# Crystals of space group Pnma that contain phosphorus and their calculated volume per atom and band gap

The entries in the table are the volume per atom and band gap of 7 crystals of space group Pnma that contain phosphorus, computed with r2SCAN in VASP 6.6.1. The mean atomic mass is simply obtained from the formula, whereas the other values come from the calculations.

\begin{tabular}{lrrr}
\hline
crystal & volume per atom (Å³) & band gap (eV) & mean atomic mass (u) \\
\hline
ZrP2 & 16.8 & 0.00 & 51 \\
FeP & 11.3 & 0.00 & 43 \\
InPO4 & 12.4 & 3.74 & 35 \\
AlSiP3 & 17.7 & 0.53 & 30 \\
GaPO4 & 10.5 & 4.62 & 27 \\
LiVPO5 & 10.4 & 0.83 & 21 \\
AlPO4 & 9.8 & 6.56 & 20 \\
\hline
\end{tabular}

On the whole, the volume per atom is larger where the mean atomic mass is higher. An exception is found in FeP and AlSiP3, where the crystal with the higher mean atomic mass, FeP (43 u against 30 u), has the smaller volume per atom, 11.3 Å³ against 17.7 Å³. The series AlPO4 9.8 Å³, GaPO4 10.5 Å³, InPO4 12.4 Å³ replaces a single element by the next one down its group, and each step raises the volume per atom. Among the entries, 4 crystals contain oxygen. Their volume per atom averages 10.8 Å³, while the others average 15.3 Å³.